**Calculated Drude plasma energy and lattice parameter c of crystals of the NiAs type that contain tellurium**

The following table presents calculated values of the Drude plasma energy and lattice parameter c for 8 crystals of the NiAs type that contain tellurium. The calculations were performed in the unnamed plane-wave code with PBEsol. It should be kept in mind that the mean atomic mass follows from the formula and is therefore not an outcome of the calculations.

| crystal | Drude plasma energy (eV) | mean atomic mass (u) | c (Å) |
|---|---|---|---|
| NiTe | 6.0 | 93.15 | 5.1735 |
| CoTe | 4.9 | 93.27 | 5.2019 |
| PtTe | 7.2 | 161.34 | 5.5396 |
| RhTe | 5.8 | 115.25 | 5.6037 |
| PdTe | 5.9 | 117.01 | 5.6211 |
| ScTe | 3.2 | 86.28 | 6.9394 |
| ZrTe | 2.7 | 109.41 | 7.8590 |
| LaTe | 3.0 | 133.25 | 7.9944 |

On the whole, the Drude plasma energy is lower where the lattice parameter c is larger. PdTe departs from this tendency: its lattice parameter c is larger than that of CoTe (5.6211 Å against 5.2019 Å), yet its Drude plasma energy is higher (5.9 eV against 4.9 eV). As one element is replaced by its heavier group neighbours (NiTe 6.0 eV, PdTe 5.9 eV, PtTe 7.2 eV), the Drude plasma energy shows no monotonic trend. Of the crystals in the table, PtTe has the highest Drude plasma energy (7.2 eV) and ZrTe the lowest (2.7 eV).